Table of band gap, density and mean nearest-neighbour distance for crystals that contain tellurium

The data set covers 10 crystals that contain tellurium. Their band gap, density and mean nearest-neighbour distance are computed values, from PBEsol calculations run in GPAW. Unlike the other columns, the mean atomic mass comes straight from the composition and involves no calculation of the crystal.

| crystal | band gap (eV) | mean atomic mass (u) | density (g/cm³) | mean nearest-neighbour distance (Å) |
|---|---|---|---|---|
| In2TeS (Ima2) | 0.00 | 97 | 5.89 | 2.7904 |
| AlGa2In3Te6 (Cm) | 0.00 | 106 | 6.60 | 2.9200 |
| AlAuTeSe (P4mm) | 0.00 | 108 | 8.23 | 2.6622 |
| RhTe (wurtzite) | 0.00 | 115 | 8.47 | 2.5084 |
| Cu6Te5Se (Cm) | 0.00 | 92 | 6.65 | 2.4935 |
| NaSbTe2 (P3m1) | 0.42 | 100 | 4.37 | 2.8740 |
| Zn2InAgTe4 (I-42m) | 0.58 | 108 | 5.94 | 2.6694 |
| Zn3CdTe2Se2 (Cmm2) | 0.73 | 90 | 5.68 | 2.5306 |
| LiY3TeSeS3 (P-6) | 1.57 | 64 | 3.00 | 2.5113 |
| NaAlTe2 (I-42d) | 2.15 | 76 | 3.84 | 2.7366 |

There is a broad tendency for a larger band gap to go with a lower density. Zn2InAgTe4 and In2TeS go against this tendency. The band gap of Zn2InAgTe4 is larger (0.58 eV compared with 0.00 eV), but its density, at 5.94 g/cm³, is higher than the 5.89 g/cm³ of In2TeS.